## The maximum shift of a host atom and outward shift of the neighbours of point defects in crystals that contain vanadium

The following table contains the maximum shift of a host atom and outward shift of the neighbours of 18 point defects in crystals that contain vanadium. These values were obtained by calculation with PET-OMat-S, run in UPET.

| crystal | crystal structure | defect | max. shift of a host atom (Å) | mean outward shift of neighbours (Å) |
|---|---|---|---|---|
| Li3VO4 | Pmn2_1 | Li vacancy (site 1 of 2), cell of 31 atoms | 0.22 | 0.177 |
| V6HgGe | Pm-3 | Hg-on-Ge antisite, cell of 32 atoms | 0.11 | 0.106 |
| ZrV | CsCl type | Zr-on-V antisite, cell of 32 atoms | 0.10 | 0.102 |
| Li2VAlO4 | Pmmn | Li-on-V antisite, cell of 32 atoms | 0.25 | 0.099 |
| VNiSi | half-Heusler | Ni-on-Si antisite, cell of 24 atoms | 0.09 | 0.089 |
| VClO | – | O vacancy, sheet, cell of 23 atoms | 0.18 | 0.088 |
| HfVO4 | Cmmm | Hf-on-V antisite, cell of 24 atoms | 0.08 | 0.081 |
| VGe3 | Pm-3n | V vacancy, cell of 31 atoms | 0.05 | 0.049 |
| LiMgVO4 | Cmcm | V vacancy, cell of 27 atoms | 0.30 | 0.045 |
| Ti3VO8 | C2/m | V-on-Ti antisite (site 1 of 2), cell of 36 atoms | 0.13 | -0.010 |
| NbVO4 | I4_1md | Nb-on-V antisite, cell of 36 atoms | 0.14 | -0.029 |
| VCu3S4 | I-42m | V vacancy, cell of 31 atoms | 0.14 | -0.036 |
| Nb2VN3 | R32 | V-on-Nb antisite, cell of 24 atoms | 0.05 | -0.045 |
| Ta2VOs | Heusler | Os vacancy, cell of 31 atoms | 0.05 | -0.049 |
| Hf2NbVO8 | Cmm2 | Nb-on-Hf antisite (site 1 of 2), cell of 24 atoms | 0.07 | -0.057 |
| Sr2ScVO6 | I4/m | V-on-Sr antisite, cell of 30 atoms | 0.79 | -0.058 |
| VAlSe4 | I-4 | V-on-Al antisite, +1.2% biaxial strain in the (001) plane, cell of 30 atoms | 0.08 | -0.062 |
| VWSi2C4 | P3m1 | C vacancy (next to 3 Si and 1 V), cell of 31 atoms | 0.30 | -0.102 |

Within this table, the maximum shift of a host atom showed no consistent dependence on the outward shift of the neighbours. The outward shift of the neighbours ranged from -0.102 Å for the C vacancy in VWSi2C4 to 0.177 Å for the Li vacancy in Li3VO4. The 3 crystals that contain lithium had a mean outward shift of the neighbours of 0.107 Å, compared with 0.004 Å for the others.